### Crystals of four elements, calculated Young's modulus, elastic constant C44 and maximum zone-centre phonon frequency without LO shift

Each row gives the Young's modulus, elastic constant C44 and maximum zone-centre phonon frequency without LO shift of one of 12 crystals of four elements, as calculated with PET-OMAD-S in UPET 0.3.1.

```
crystal      structure  Young's modulus (GPa)  C44 (GPa)  max. phonon at Γ, no LO shift (cm⁻¹)
Mg3Cd3Se2S4       P3m1                     43      13.80                                   374
GaIn2Te2Se        P3m1                     49      20.28                                   126
Mg2Zn3TeS4         R3m                     57      14.79                                   384
MgZn2CdS4          R3m                     62      19.81                                   382
AlGa2Sb2P         P3m1                     74      25.87                                   339
Mg2ZnAsP          P3m1                     81      26.43                                   339
Ti3V3GaGe           R3                    133      57.47                                   270
Si3Ge2SnC2        P3m1                    143      49.35                                   769
Si2GeSnC2         P3m1                    162      59.09                                   777
Si2GeSnC2        I-4m2                    179      94.05                                   631
Zr2Ta2SiC3         R3m                    236      81.31                                   651
Ta4VWC6           P3m1                    410     208.77                                   708
```

Elastic constant C44 ranges from 13.80 GPa for Mg3Cd3Se2S4 to 208.77 GPa for Ta4VWC6. The tendency is clear but not strict: a higher elastic constant C44 usually means a higher Young's modulus. Compare GaIn2Te2Se with Mg2Zn3TeS4: elastic constant C44 20.28 GPa against 14.79 GPa, Young's modulus 49 GPa against 57 GPa. The elastic constant C44 of GaIn2Te2Se is higher, yet its Young's modulus is lower. The 5 crystals that contain carbon have a mean elastic constant C44 of 98.51 GPa, the others one of 25.49 GPa.